The following table collects calculated values of the band gap, electron affinity and ionisation energy for 8 films that contain phosphorus. Each value was obtained with r2SCAN+rVV10, as implemented in VASP 6.6.1. The crystal structures had been relaxed with PBE before these calculations.

| crystal | crystal structure | film | band gap (eV) | electron affinity (eV) | ionisation energy (eV) |
|---|---|---|---|---|---|
| MgSiP2(010) | Pna2_1 | 12.1 Å | 1.92 | 3.96 | 5.9 |
| Al4SbAsP2(010) | Cm | 6.1 Å | 0.40 | 5.09 | 5.5 |
| AlP(110) | zinc blende | 15.6 Å | 1.55 | 4.46 | 6.0 |
| GaP(11-20) | – | 8 Å, P at the surface | 1.99 | 3.82 | 5.8 |
| GaBP2(100) | P-4m2 | 15.8 Å | 0.30 | 4.65 | 4.9 |
| Ga3SbP2(010) | Imm2 | 12.2 Å | 0.68 | 4.09 | 4.8 |
| Ga2SbP(11-20) | – | 8 Å, Sb at the surface | 1.48 | 3.74 | 5.2 |
| InP(10-10) | wurtzite | 14.6 Å | 1.17 | 4.23 | 5.4 |

The band gap ranges from 0.30 eV for GaBP2(100) to 1.99 eV for GaP(11-20). The electron affinity and the band gap tend to move in opposite directions. MgSiP2(010) and Ga2SbP(11-20) run against this tendency. MgSiP2(010) has the larger electron affinity (3.96 eV against 3.74 eV), yet its band gap is larger (1.92 eV against 1.48 eV). AlP(110) and Ga3SbP2(010) form a second exception. AlP(110) has the larger electron affinity of the two, at 4.46 eV against 4.09 eV. Its band gap, however, is larger than that of Ga3SbP2(010), at 1.55 eV against 0.68 eV.